# Sheets that contain hydrogen: layer spacing, minimum direct gap and electron affinity

The values of layer spacing, minimum direct gap and electron affinity in the table come from rev-vdW-DF2 calculations in VASP on 9 sheets that contain hydrogen.

```
crystal	form	layer spacing (Å)	minimum direct gap (eV)	electron affinity (eV)
AlHO2	3 layers	6.023	4.123	1.7
SnPHO3	2 layers	6.101	3.955	2.5
ScHO2	2 layers	6.516	3.933	1.5
As3H5O10	2 layers	5.449	3.167	4.5
MgH2O2	3 layers	4.667	3.082	1.5
LiH2NO3	2 layers	7.153	2.514	3.4
CdH2O2	2 layers	4.644	1.927	2.6
Si3H	turned 180°, H over a hollow	11.260	1.376	3.9
GeH	2 layers	5.033	0.902	4.2
```

The layer spacing reaches its maximum for Si3H (11.260 Å) and its minimum for CdH2O2 (4.644 Å). In this table, the layer spacing and the minimum direct gap show no clear relation.